Hafnium-doped crystals: density of states near the Fermi level, change in volume per atom and distance to the site's neighbours

Listed here are 7 hafnium-doped crystals with their density of states near the Fermi level, change in volume per atom and distance to the site's neighbours, all calculated with PBEsol using the unnamed plane-wave code.

```
crystal   crystal structure                      defect  DOS within 0.4 eV of the Fermi level (states/eV per atom)  change in volume (%)  mean distance to neighbours (Å)
Ti2Sn              P6_3/mmc  Hf-doped, cell of 36 atoms                                                       0.89                  0.72                            3.032
Ti2NbAl9               C2/m  Hf-doped, cell of 36 atoms                                                       0.34                  0.98                            2.848
ZrReSi                P-62m  Hf-doped, cell of 27 atoms                                                       0.27                 -0.20                            2.847
TiPd3              P6_3/mmc  Hf-doped, cell of 48 atoms                                                       0.47                  0.63                            2.769
Pd                      fcc  Hf-doped, cell of 27 atoms                                                       1.43                  1.04                            2.741
ZrN               rock salt  Hf-doped, cell of 32 atoms                                                       0.31                 -0.18                            2.243
Ta2Nb2C3                R3m  Hf-doped, cell of 28 atoms                                                       0.37                  0.79                            2.203
```

Crystals with a higher density of states near the Fermi level tend to have a larger change in volume per atom as well. The tendency does not hold for Hf-doped Ti2Sn and Hf-doped Ti2NbAl9. Here the crystal with the higher density of states near the Fermi level, Hf-doped Ti2Sn (0.89 states/eV per atom against 0.34 states/eV per atom), has the smaller change in volume per atom (0.72 % against 0.98 %).